Listed below are surface energy and mean nearest-neighbour distance of 13 films with (11-20) faces. Every value was calculated with PET-OMat-S using UPET.

```
crystal             crystal structure   film  surface energy (J/m²)  mean nearest-neighbour distance (Å)
LiNbO3(11-20)                     R3c  5.2 Å                   0.81                                1.897
Al2CO(11-20)                    P-6m2  8.6 Å                   1.34                                1.946
Co2NiMo2Si4(11-20)               P3m1  5.6 Å                   1.70                                2.319
Ni(11-20)                         hcp  6.2 Å                   2.38                                2.375
Fe3Ge2(11-20)                   P-6m2  7.9 Å                   1.46                                2.404
Si2Ge3Pb(11-20)                  P3m1  8.3 Å                   0.69                                2.468
Zn2TeSe(11-20)                   P3m1  8.4 Å                   0.17                                2.485
In2AsP(11-20)                     R3m  4.2 Å                   0.41                                2.553
FeMo2(11-20)                CdI2 type  8.7 Å                   2.54                                2.590
CuAuSnBi(11-20)                  P3m1  6.7 Å                   0.53                                2.688
CrSb(11-20)                 NiAs type  6.0 Å                   1.09                                2.693
InPdSn2(11-20)                  P-3m1  6.7 Å                   0.51                                2.759
TaAl(11-20)                      R-3m  8.8 Å                   1.78                                2.762
```

Looking at the mean nearest-neighbour distance alone, the range runs from 1.897 Å for LiNbO3(11-20) to 2.762 Å for TaAl(11-20). Here, knowing the surface energy of a crystal says little about its mean nearest-neighbour distance.